Runs with r2SCAN in the unnamed code give the band gap, density and mean nearest-neighbour distance of 15 crystals of space group Pna2_1 shown below. The atomic mass column needs no calculation. Each value derives from the formula.

\begin{tabular}{lrrrr}
\hline
crystal & band gap (eV) & mean atomic mass (u) & density (g/cm³) & mean nearest-neighbour distance (Å) \\
\hline
SiO2 & 6.4 & 20 & 2.262 & 1.61 \\
Al2O3 & 6.0 & 20 & 3.771 & 1.80 \\
ZnSiN2 & 3.9 & 30 & 4.909 & 1.81 \\
TiZnO3 & 3.2 & 32 & 5.363 & 1.90 \\
GaCuO2 & 0.3 & 41 & 5.830 & 1.88 \\
ZnGeN2 & 2.3 & 42 & 6.074 & 1.90 \\
ZnP2 & 1.7 & 42 & 3.585 & 2.23 \\
NbSbO4 & 3.0 & 46 & 5.657 & 1.92 \\
LiInS2 & 2.8 & 46 & 3.370 & 2.45 \\
ZnSnN2 & 0.5 & 53 & 6.538 & 2.05 \\
CdP2 & 1.6 & 58 & 4.127 & 2.30 \\
LiInSe2 & 2.2 & 70 & 4.395 & 2.56 \\
InAgS2 & 1.0 & 72 & 4.830 & 2.49 \\
MgGeSb2 & 0.7 & 85 & 4.486 & 2.68 \\
CdHgS2 & 0.7 & 94 & 6.087 & 2.55 \\
\hline
\end{tabular}

Of all entries, MgGeSb2 has the largest mean nearest-neighbour distance, 2.68 Å, and SiO2 the smallest, 1.61 Å. Across the table, mean nearest-neighbour distances and mean atomic masses mostly rise together.

Exceptions exist, among them ZnP2 and NbSbO4. The mean nearest-neighbour distance of ZnP2 is larger (2.23 Å versus 1.92 Å), while its mean atomic mass is lower (42 u versus 46 u). The series ZnSiN2 1.81 Å, ZnGeN2 1.90 Å, ZnSnN2 2.05 Å shows the mean nearest-neighbour distance increasing steadily down the group.